Crystals of three elements: band gaps

This brief covers 10 crystals of three elements. Their band gaps, as listed in the table, were calculated with SCAN in GPAW. The structures used here are those obtained from an earlier relaxation with PBEsol. The mean atomic mass requires no calculation beyond the formula and is given for reference.

```
crystal          structure  band gap (eV)  mean atomic mass (u)
Sb3Se2S              P-3m1          0.000                    93
GaAlAs2                 Cm          1.218                    62
Al3BP4               P-43m          1.349                    27
YInAg2             Heusler          0.000                   105
TaInO4                Cmcm          3.583                    60
Ba2RuO4             I4/mmm          0.000                    63
Al4CoNi3              R-3m          0.000                    43
Cd2TeSe             Pmc2_1          0.926                   108
La2SO2               P-3m1          3.416                    68
SrInH3    cubic perovskite          0.000                    41
```

No clear relation between band gap and mean atomic mass is evident in this table. Separating the table into the 3 crystals that contain oxygen and the rest gives mean values of band gap of 2.333 eV and 0.499 eV, respectively.